For 9 crystals of space group Pmm2, band gaps were calculated with PBEsol, using PySCF. Before these calculations, each structure was relaxed with r2SCAN. Unlike the other columns, mean atomic mass needs no calculation beyond the formula.

```
crystal       mean atomic mass (u)  band gap (eV)
YAlIn2N4                     50.19          0.200
TaNbP2                       83.95          0.000
AlIn5P6                      65.58          0.781
AlIn5As2P4                   72.90          0.421
AlIn5As6                     87.55          0.000
AlIn5As5P                    83.89          0.000
Cs2Sn2Br3Cl3                 84.93          0.787
Nb4AsP3                      67.43          0.000
YSc2AlN4                     32.73          0.232
```

For AlIn5As5P and Cs2Sn2Br3Cl3 the mean atomic mass is close, 83.89 u and 84.93 u, while the band gap is clearly apart, 0.000 eV and 0.787 eV. Sorting by the mean atomic mass leaves the band gap without a clear pattern. The 4 crystals that contain arsenic have a mean band gap of 0.105 eV, the others one of 0.400 eV. Band gaps calculated with PBEsol usually fall below measured values.